## Calculated transverse speed of sound and Poisson's ratio of crystals that contain aluminium

We calculated the transverse speed of sound and Poisson's ratio of 8 crystals that contain aluminium with MACE-MPA-0+D3(BJ), running MACE, and the values are set out in the table below.

```
crystal      structure  transverse speed of sound (km/s)  Poisson's ratio
Al5GaN6           P31m                               5.3            0.252
Sc2Al2InN5      I4/mmm                               5.2            0.233
YScAl2O6            R3                               4.5            0.290
YAl2GaO6            R3                               4.1            0.297
Al5GaIn2O12         P1                               3.9            0.303
AlGaIn2O6        P-6m2                               3.6            0.305
AlInS3             R32                               2.8            0.344
AlInCdO4           R3m                               2.5            0.381
```

In most cases, a crystal with a higher Poisson's ratio than another had a lower transverse speed of sound. One exception was Al5GaN6: its Poisson's ratio was higher than that of Sc2Al2InN5 (0.252 against 0.233), yet its transverse speed of sound, 5.3 km/s, was higher than the 5.2 km/s of Sc2Al2InN5. Of all the crystals listed, AlInCdO4 had the highest Poisson's ratio and Sc2Al2InN5 the lowest.